Calculations with PBEsol, run in VASP 6.6.1, supplied the electron affinity and band gap of the 7 films that contain zinc collected in the table below.

| crystal | crystal structure | film | electron affinity (eV) | band gap (eV) |
|---|---|---|---|---|
| Zn4TeS3(11-20) | P3m1 | 3.9 Å | 3.03 | 2.91 |
| SrZnO2(001) | Pnma | 5.6 Å | 3.21 | 2.27 |
| ZnBe3Cd2Te3Se3(10-10) | P31m | 6.1 Å | 3.61 | 2.04 |
| Zn3TeSeS(11-20) | P3m1 | 6.0 Å | 3.74 | 1.84 |
| Zn5Te3S2(11-20) | R3m | 8.2 Å | 3.60 | 1.83 |
| InGaZnO4(11-20) | R3m | 6.6 Å | 4.79 | 1.59 |
| Zn5Cd3Hg2O10(11-20) | – | 8 Å, Hg at the surface | 5.08 | 1.05 |

In most cases, the crystals with the larger electron affinity turn out to be the ones with the smaller band gap. ZnBe3Cd2Te3Se3(10-10) and Zn5Te3S2(11-20) go against the tendency: ZnBe3Cd2Te3Se3(10-10) has the larger electron affinity of the two (3.61 eV against 3.60 eV), while its band gap is larger (2.04 eV against 1.83 eV). The electron affinity spans a range from 3.03 eV for Zn4TeS3(11-20) up to 5.08 eV for Zn5Cd3Hg2O10(11-20).